For 12 crystals that contain vanadium, the Fermi velocity and net spin moment per atom were calculated in FLEUR at the PBE level and are listed below. Before these calculations, all structures were relaxed using PBEsol.

| crystal | structure | mean Fermi velocity (×10⁵ m/s) | net moment per atom (μB) |
|---|---|---|---|
| TaVFe2 | P4/mmm | 2.712 | 0.1 |
| ZrVCN | P3m1 | 2.549 | 0.1 |
| VPt3 | I4/mmm | 3.157 | 0.1 |
| TaVCo2 | P4/mmm | 2.609 | 0.2 |
| VMn2Si | Heusler | 2.471 | 0.2 |
| HfVN2 | P4/mmm | 4.029 | 0.3 |
| VC | WC type | 2.687 | 0.3 |
| VFe | CsCl type | 2.854 | 0.4 |
| ScVAs2 | R-3m | 2.044 | 0.4 |
| KVSe2 | R3m | 0.935 | 0.5 |
| TiVSi | half-Heusler | 3.278 | 1.1 |
| ScV | CsCl type | 2.800 | 1.6 |

Net spin moment per atom and Fermi velocity do not appear to be related in any clear way here. The highest Fermi velocity in the table belongs to HfVN2 (4.029 ×10⁵ m/s), the lowest to KVSe2 (0.935 ×10⁵ m/s).